**Calculated volume per atom and band gap of crystals of space group P-43m**

Listed in the table are the volume per atom and band gap of 16 crystals of space group P-43m, computed with PBEsol+D3 using the SIESTA code. The mean atomic mass, by contrast, is not a result of the calculations. It can be found from the formula.

| crystal | mean atomic mass (u) | volume per atom (Å³) | band gap (eV) |
|---|---|---|---|
| Cd4Se3S | 89.8 | 26.7 | 0.8 |
| AlIn3As4 | 83.9 | 26.7 | 0.3 |
| Cd4SeS3 | 78.1 | 25.1 | 1.1 |
| Na3LuCdSe4 | 74.7 | 27.3 | 1.0 |
| Ga3BAs4 | 65.0 | 20.1 | 0.8 |
| Al3InAs4 | 61.9 | 24.1 | 1.5 |
| CsK3Na4Se4 | 54.8 | 32.9 | 1.9 |
| Al3BAs4 | 48.9 | 20.4 | 0.7 |
| Al4As3P | 45.5 | 22.3 | 1.2 |
| Ga3BN4 | 34.5 | 9.8 | 2.6 |
| Al3BP4 | 27.0 | 18.0 | 1.0 |
| AlB3P4 | 22.9 | 13.8 | 0.9 |
| Si5C3 | 22.1 | 12.5 | 0.0 |
| GaB3N4 | 19.8 | 7.1 | 3.7 |
| Al3BN4 | 18.5 | 9.2 | 3.2 |
| Ca4H7F | 15.5 | 12.7 | 0.8 |

The volume per atom ranges from 7.1 Å³ for GaB3N4 up to 32.9 Å³ for CsK3Na4Se4. A higher mean atomic mass and a larger volume per atom tend to go together in these crystals, even if not every crystal fits the pattern. One exception is worth pointing out: Cd4SeS3 has a higher mean atomic mass than CsK3Na4Se4 (78.1 u against 54.8 u), but its volume per atom is smaller, 25.1 Å³ compared with 32.9 Å³. Comparing Ga3BAs4 with Al4As3P gives another counterexample. The mean atomic mass of Ga3BAs4, at 65.0 u, is higher than the 45.5 u of Al4As3P, whereas its volume per atom, at 20.1 Å³, is smaller than the 22.3 Å³ found for Al4As3P. Averaged over the 3 crystals that contain nitrogen, the volume per atom is 8.7 Å³. For the remaining crystals the average is 21.7 Å³.